## Minimum direct gap, density and mean nearest-neighbour distance across crystals that contain tantalum

Below are calculated minimum direct gap, density and mean nearest-neighbour distance for 10 crystals that contain tantalum. Method: LDA, program: ABINIT 10.8.3.

| crystal | minimum direct gap (eV) | density (g/cm³) | mean nearest-neighbour distance (Å) |
|---|---|---|---|
| TaAlPt (half-Heusler) | 0.5 | 12.6 | 2.58 |
| TaGaPt (half-Heusler) | 1.0 | 14.1 | 2.57 |
| TaRuBi (half-Heusler) | 1.0 | 13.7 | 2.68 |
| TaInPt (half-Heusler) | 1.0 | 14.1 | 2.66 |
| TaTlPt (half-Heusler) | 1.0 | 16.2 | 2.68 |
| TaRuAs (half-Heusler) | 1.1 | 11.8 | 2.54 |
| TaRuP (half-Heusler) | 1.7 | 10.9 | 2.49 |
| TaRuSb (half-Heusler) | 1.8 | 11.9 | 2.63 |
| Ta2PbO6 (P-31m) | 3.0 | 8.9 | 2.03 |
| Sr2TaAlO6 (Fm-3m) | 3.7 | 7.0 | 2.06 |

As a rule, though with exceptions, the minimum direct gap is smaller where the density is higher. Compare TaGaPt and TaAlPt: TaGaPt has a density of 14.1 g/cm³ and TaAlPt one of 12.6 g/cm³, so TaGaPt has the higher density. Its minimum direct gap is larger, though: 1.0 eV for TaGaPt, 0.5 eV for TaAlPt. Sr2TaAlO6 has the largest minimum direct gap in the table at 3.7 eV, and TaAlPt the smallest at 0.5 eV. Mean minimum direct gap: 0.9 eV for the 4 crystals that contain platinum, 2.0 eV for all others.